# Minimum direct gaps of crystals that contain sulfur

PBEsol calculations performed in Elk provide the minimum direct gaps of the 15 crystals that contain sulfur collected here. The crystal structures used here had previously been relaxed with PBE. Unlike the other columns, the mean atomic mass is determined by the formula alone and was not calculated.

```
crystal,mean atomic mass (u),minimum direct gap (eV)
Cd4SeS3 (P3m1),78.10,0.6
HgS (P3_221),116.33,1.8
Cd3TeS2 (I-4m2),88.16,0.4
CaS (rock salt),36.07,3.1
Bi2SO2 (I4/mmm),96.40,1.5
MgS (rock salt),28.18,3.5
Zn3CdSe2S2 (P3m1),66.33,0.6
PbS (rock salt),119.63,0.4
MgCdSeS (P3m1),61.94,1.5
ZnS (P6_3mc),48.72,1.9
Na3SI (R3m),45.59,2.4
SrS (rock salt),59.84,2.9
CdZnS2 (R3m),60.48,1.1
Pb4Se3S (Pm-3m),137.22,0.2
CdS (P6_3mc),72.23,0.9
```

A larger minimum direct gap is, for most entries, accompanied by a lower mean atomic mass. HgS and Zn3CdSe2S2 run counter to this tendency. With 1.8 eV, HgS has a larger minimum direct gap than Zn3CdSe2S2 with 0.6 eV, but a higher mean atomic mass: 116.33 u compared with 66.33 u. No crystal in the table exceeds the minimum direct gap of MgS (3.5 eV), and none falls below that of Pb4Se3S (0.2 eV).